This page collects the calculated effective electron mass and band gap of 6 crystals that contain mercury, obtained with PBEsol in Quantum ESPRESSO. The structures were relaxed beforehand with PBE, a different method. Mean atomic masses come from the formulas, not from the calculations. Band gaps from PBEsol are usually smaller than measured ones.

| crystal | structure | electron mass (mₑ) | mean atomic mass (u) | band gap (eV) |
|---|---|---|---|---|
| BeCd2HgSe4 | Pm | 0.055 | 93.8 | 0.34 |
| Zn4HgS5 | R3m | 0.121 | 62.2 | 0.71 |
| Hg2As3I | C2/c | 0.128 | 125.5 | 0.58 |
| BeCd2HgS4 | Pm | 0.132 | 70.3 | 0.86 |
| HgSO4 | F-43m | 0.438 | 49.4 | 1.40 |
| BaHgPbSe3 | P-6 | 0.634 | 130.3 | 0.89 |

Of all entries, BaHgPbSe3 has the largest effective electron mass (0.634 mₑ) and BeCd2HgSe4 the smallest effective electron mass (0.055 mₑ). A larger band gap tends to go with a larger effective electron mass. Zn4HgS5 goes against this: its band gap is larger than that of Hg2As3I (0.71 eV against 0.58 eV), yet its effective electron mass is smaller (0.121 mₑ against 0.128 mₑ).